Calculated volume per atom, density of states near the Fermi level and density of crystals of space group P6/mmm

This table lists the volume per atom, density of states near the Fermi level and density of 10 crystals of space group P6/mmm, calculated with SCAN in VASP 6.6.1. The mean atomic mass isn't a calculated result. It follows directly from the formula.

```json
[
  {"crystal": "LaPd5", "volume per atom (Å³)": 18.23, "mean atomic mass (u)": 112, "DOS within 0.2 eV of the Fermi level (states/eV per atom)": 0.8, "density (g/cm³)": 10.189},
  {"crystal": "Zr", "volume per atom (Å³)": 22.97, "mean atomic mass (u)": 91, "DOS within 0.2 eV of the Fermi level (states/eV per atom)": 0.9, "density (g/cm³)": 6.595},
  {"crystal": "HfSi2", "volume per atom (Å³)": 15.90, "mean atomic mass (u)": 78, "DOS within 0.2 eV of the Fermi level (states/eV per atom)": 0.5, "density (g/cm³)": 8.171},
  {"crystal": "TaP2", "volume per atom (Å³)": 14.45, "mean atomic mass (u)": 81, "DOS within 0.2 eV of the Fermi level (states/eV per atom)": 0.6, "density (g/cm³)": 9.304},
  {"crystal": "ScP2", "volume per atom (Å³)": 16.79, "mean atomic mass (u)": 36, "DOS within 0.2 eV of the Fermi level (states/eV per atom)": 0.4, "density (g/cm³)": 3.525},
  {"crystal": "Nb", "volume per atom (Å³)": 18.21, "mean atomic mass (u)": 93, "DOS within 0.2 eV of the Fermi level (states/eV per atom)": 0.9, "density (g/cm³)": 8.471},
  {"crystal": "SnSb", "volume per atom (Å³)": 27.85, "mean atomic mass (u)": 120, "DOS within 0.2 eV of the Fermi level (states/eV per atom)": 0.5, "density (g/cm³)": 7.169},
  {"crystal": "Ta", "volume per atom (Å³)": 17.90, "mean atomic mass (u)": 181, "DOS within 0.2 eV of the Fermi level (states/eV per atom)": 1.0, "density (g/cm³)": 16.788},
  {"crystal": "TaC2", "volume per atom (Å³)": 9.12, "mean atomic mass (u)": 68, "DOS within 0.2 eV of the Fermi level (states/eV per atom)": 0.4, "density (g/cm³)": 12.436},
  {"crystal": "ZrB2", "volume per atom (Å³)": 10.24, "mean atomic mass (u)": 38, "DOS within 0.2 eV of the Fermi level (states/eV per atom)": 0.1, "density (g/cm³)": 6.101}
]
```

There is a general tendency here: the mean atomic mass is mostly higher where the density of states near the Fermi level is higher. Not every pair fits. The density of states near the Fermi level of Zr is higher than that of SnSb (0.9 states/eV per atom against 0.5 states/eV per atom), and still the mean atomic mass of Zr is lower (91 u against 120 u). Among these, Ta has the highest density of states near the Fermi level (1.0 states/eV per atom) and ZrB2 has the lowest density of states near the Fermi level (0.1 states/eV per atom).